We list below the density of states near the Fermi level, surface energy and mean nearest-neighbour distance of 10 films that contain nitrogen. None of these numbers is measured: all come from PBEsol calculations run in Quantum ESPRESSO.

| crystal | crystal structure | film | DOS within 0.2 eV of the Fermi level (states/eV per atom) | surface energy (J/m²) | mean nearest-neighbour distance (Å) |
|---|---|---|---|---|---|
| Zr2HfCN2(10-10) | P-3m1 | 11.2 Å | 0.3 | 3.0 | 2.1709 |
| Zr3HfN4(11-20) | P-6m2 | 6.3 Å | 0.6 | 2.8 | 2.1341 |
| Hf6CN5(100) | C2/m | 20.3 Å | 0.3 | 1.6 | 2.2180 |
| TaNbN2(11-20) | P-6m2 | 8.9 Å | 0.4 | 2.9 | 2.1022 |
| Zr2HfN3(010) | Immm | 9.1 Å | 0.4 | 1.7 | 2.1937 |
| HfMoCN(11-20) | P3m1 | 4.5 Å | 0.8 | 2.9 | 2.0679 |
| TiMo3CN(010) | Imm2 | 6.4 Å | 0.6 | 2.3 | 2.0352 |
| ZrHfCN(010) | P2_1/m | 9.7 Å | 0.4 | 3.4 | 2.1936 |
| HfN(001) | rock salt | 6.7 Å | 0.3 | 1.7 | 2.1905 |
| WMoN2(100) | Imm2 | 4.3 Å | 0.7 | 2.3 | 2.0753 |

As a rule of thumb, a higher density of states near the Fermi level goes with a smaller mean nearest-neighbour distance in this table, with some exceptions. One exception: Zr2HfN3(010) has a higher density of states near the Fermi level than Zr2HfCN2(10-10) (0.4 states/eV per atom against 0.3 states/eV per atom), while its mean nearest-neighbour distance is larger (2.1937 Å against 2.1709 Å). The mean nearest-neighbour distance is largest for Hf6CN5(100), at 2.2180 Å, and smallest for TiMo3CN(010), at 2.0352 Å.